### Crystals that contain selenium: Fermi velocities

Calculation setup: MS2, code GPAW 26.7.0. The table gives Fermi velocities for 10 crystals that contain selenium. Geometries come from an earlier relaxation with PBE+D3(BJ). The average atomic mass column is taken from the chemical formula, not computed.

| crystal | structure | mean Fermi velocity (×10⁵ m/s) | mean atomic mass (u) |
|---|---|---|---|
| HfTeSe | P3m1 | 4.138 | 128 |
| PtSe2 | CdI2 type | 4.437 | 118 |
| IrSe2 | CdI2 type | 4.472 | 117 |
| TaSe2 | CdI2 type | 5.749 | 113 |
| ZrTeSe | P3m1 | 4.200 | 99 |
| NbSe2 | R3m | 2.621 | 84 |
| GeSe2 | CdI2 type | 2.994 | 77 |
| TiSe2 | CdI2 type | 3.980 | 69 |
| NbSeS | R3m | 2.338 | 68 |
| TiSeS | P3m1 | 3.549 | 53 |

Fermi velocity tends to follow mean atomic mass: the entries with a higher mean atomic mass mostly show a higher Fermi velocity. Compare HfTeSe with TaSe2: mean atomic mass 128 u against 113 u, so HfTeSe has the higher mean atomic mass. Its Fermi velocity, 4.138 ×10⁵ m/s, is still lower than the 5.749 ×10⁵ m/s of TaSe2. The highest Fermi velocity in the table belongs to TaSe2 (5.749 ×10⁵ m/s), the lowest to NbSeS (2.338 ×10⁵ m/s).